### Table of point defects in crystals that contain aluminium with computed substitution energy and density of states near the Fermi level

For 10 point defects in crystals that contain aluminium, we calculated substitution energy and density of states near the Fermi level with r2SCAN as implemented in VASP 6.6.1, and the results are collected below.

\begin{tabular}{lrrrr}
\hline
crystal & crystal structure & defect & substitution energy (eV) & DOS within 0.4 eV of the Fermi level (states/eV per atom) \\
\hline
Al3NiCuPt & R3m & Ge-doped, cell of 24 atoms & -0.737 & 0.41 \\
TiAl3 & Cu3Au type & Zr-doped, cell of 32 atoms & -0.260 & 0.50 \\
TiTaAl6 & Cmmm & Mo-doped, cell of 32 atoms & -0.029 & 0.28 \\
LuAl3 & P6\_3/mmc & Zn-doped, cell of 24 atoms & 0.139 & 0.34 \\
ZrAl3 & Cu3Au type & Nb-doped, cell of 32 atoms & 0.882 & 0.43 \\
Al4CuPt & R-3m & Cd-doped, cell of 24 atoms & 1.315 & 0.34 \\
Al3Co & P4/mmm & Zn-doped, cell of 32 atoms & 1.402 & 0.44 \\
Al3Ni2 & P-3m1 & Pb-doped, cell of 30 atoms & 1.820 & 0.26 \\
Al2CoAg & P4/mmm & Pb-doped, cell of 32 atoms & 2.594 & 0.24 \\
TaAl3 & I4/mmm & Pb-doped, cell of 36 atoms & 2.828 & 0.19 \\
\hline
\end{tabular}

For most of these crystals, a higher density of states near the Fermi level goes along with a lower substitution energy. The tendency does not hold for Zn-doped Al3Co compared with Mo-doped TiTaAl6. Although the density of states near the Fermi level of Zn-doped Al3Co is higher, at 0.44 states/eV per atom against 0.28 states/eV per atom, its substitution energy of 1.402 eV is higher than the -0.029 eV of Mo-doped TiTaAl6. A note on conventions: the defects are neutral, and atoms are exchanged with the pure elements.